## Crystals that contain nitrogen: volume per atom and density

Below are volume per atom and density of 13 crystals that contain nitrogen, calculated with TPSS using VASP 6.6.1. Only the mean atomic mass is not calculated. It is fixed by the formula.

| crystal | structure | mean atomic mass (u) | volume per atom (Å³) | density (g/cm³) |
|---|---|---|---|---|
| AlPN2 | R3m | 21 | 10.5 | 3.41 |
| Sc3GaN4 | R-3m | 33 | 11.0 | 4.91 |
| InAlN2 | R3m | 42 | 13.1 | 5.37 |
| Ta3Nb2VN6 | P31m | 72 | 11.4 | 10.53 |
| AlN | NiAs type | 20 | 8.6 | 3.98 |
| Al4GaInN6 | Pm | 31 | 11.5 | 4.52 |
| ScAlN2 | R-3m | 25 | 10.0 | 4.17 |
| Ta2WN3 | P-6 | 98 | 11.4 | 14.33 |
| Sc3BN4 | R-3m | 25 | 10.0 | 4.20 |
| AlGa3P2N2 | P3m1 | 41 | 15.6 | 4.35 |
| ZnGeN2 | R-3m | 42 | 9.7 | 7.12 |
| TaN | rock salt | 97 | 10.8 | 15.04 |
| WN | WC type | 99 | 10.4 | 15.83 |

Crystals with a higher density mostly have a higher mean atomic mass as well. Sc3GaN4 and AlGa3P2N2 go against this: Sc3GaN4 has the higher density of the two (4.91 g/cm³ against 4.35 g/cm³), yet its mean atomic mass is lower, 33 u against 41 u.

More space per atom accounts for the difference. With 15.6 Å³ per atom against 11.0 Å³ for Sc3GaN4, AlGa3P2N2 ends up less dense, although its atoms are heavier. The density is highest for WN and lowest for AlPN2, at 15.83 g/cm³ and 3.41 g/cm³ respectively.